The refractive index, birefringence and density given here for 9 crystals that contain oxygen are calculated values, obtained with PBEsol in VASP 6.6.1.

| crystal | long-wavelength refractive index | birefringence, extraordinary less ordinary index | density (g/cm³) |
|---|---|---|---|
| MgSO4 (I-4) | 1.40 | 0.00 | 1.92 |
| Mg6TeSO12 (R-3) | 1.81 | 0.01 | 3.99 |
| AlGaO3 (R3m) | 1.95 | -0.10 | 5.01 |
| SrCa3Nb2O9 (P-3m1) | 2.01 | -0.18 | 4.01 |
| MgSc2O4 (spinel) | 2.01 | 0.00 | 3.56 |
| KLaTiO4 (P4/nmm) | 2.13 | -0.13 | 4.92 |
| ZrTiO4 (I-4m2) | 2.37 | -0.15 | 4.40 |
| ZrTiPb2O6 (P4mm) | 2.56 | -0.08 | 7.97 |
| BaTi2PbO6 (R3m) | 2.62 | -0.13 | 7.12 |

Crystals with a higher density tend to have a higher refractive index as well. An exception is formed by AlGaO3 and ZrTiO4: AlGaO3 has the higher density (5.01 g/cm³ against 4.40 g/cm³), yet its refractive index is lower (1.95 against 2.37). Crystals that contain magnesium, 3 in number, average 3.16 g/cm³ in density, while the remaining crystals average 5.57 g/cm³. With 7.97 g/cm³, the density of ZrTiPb2O6 is the highest in the table. That of MgSO4, 1.92 g/cm³, is the lowest.